# Results for crystals of space group F-43m that contain oxygen: band gap, density and volume per atom

Calculations with HSE06 in the unnamed plane-wave code gave the band gap, density and volume per atom of 7 crystals of space group F-43m that contain oxygen, which are listed in the table.

```
crystal     band gap (eV)  density (g/cm³)  volume per atom (Å³)
BaCaRuBO6            1.45             6.13                10.445
BaCaAlRuO6           1.83             5.79                11.512
Cu8SeO3              2.07             5.63                15.624
BaCaGaRuO6           2.07             6.16                11.977
BaCaInRuO6           2.39             6.16                13.197
Cu8Se3O              2.45             4.97                21.210
BaSrZrPdO6           3.04             6.52                13.206
```

The volume per atom was largest for Cu8Se3O, with 21.210 Å³, and smallest for BaCaRuBO6, with 10.445 Å³. Where the volume per atom was larger, the band gap was usually larger too.

Against this, Cu8SeO3 had a larger volume per atom than BaCaInRuO6 (15.624 Å³ and 13.197 Å³), while its band gap was smaller (2.07 eV and 2.39 eV). The volume per atom hardly differed between BaCaInRuO6 (13.197 Å³) and BaSrZrPdO6 (13.206 Å³), while the band gap did: 2.39 eV against 3.04 eV.